Crystals of space group C2/c: bulk modulus and shear modulus

Using UPET with PET-MAD-S 1.6, we calculated the bulk modulus and shear modulus of 8 crystals of space group C2/c. The table summarises these values. Unlike the other columns, the mean atomic mass needs no calculation of the crystal. The formula fixes it.

| crystal | mean atomic mass (u) | bulk modulus (GPa) | shear modulus (GPa) |
|---|---|---|---|
| WMoN2 | 77 | 326.0 | 177.5 |
| Ta3WC4 | 97 | 278.8 | 152.5 |
| HfTaVC3 | 74 | 239.8 | 152.5 |
| ScAlGaN3 | 31 | 229.4 | 157.0 |
| YScAlN3 | 34 | 180.8 | 128.7 |
| Lu3InN4 | 87 | 166.0 | 124.8 |
| RbReN2F2 | 56 | 36.6 | 17.2 |
| TiO2 | 27 | 33.5 | 12.7 |

WMoN2 has the highest shear modulus of the table, 177.5 GPa. At the other end is TiO2, with 12.7 GPa. There is a general tendency for the bulk modulus to be higher in crystals whose shear modulus is higher. Compare ScAlGaN3 with Ta3WC4. Although the shear modulus of ScAlGaN3 (157.0 GPa) is higher than that of Ta3WC4 (152.5 GPa), the bulk modulus of ScAlGaN3 (229.4 GPa) is lower than that of Ta3WC4 (278.8 GPa).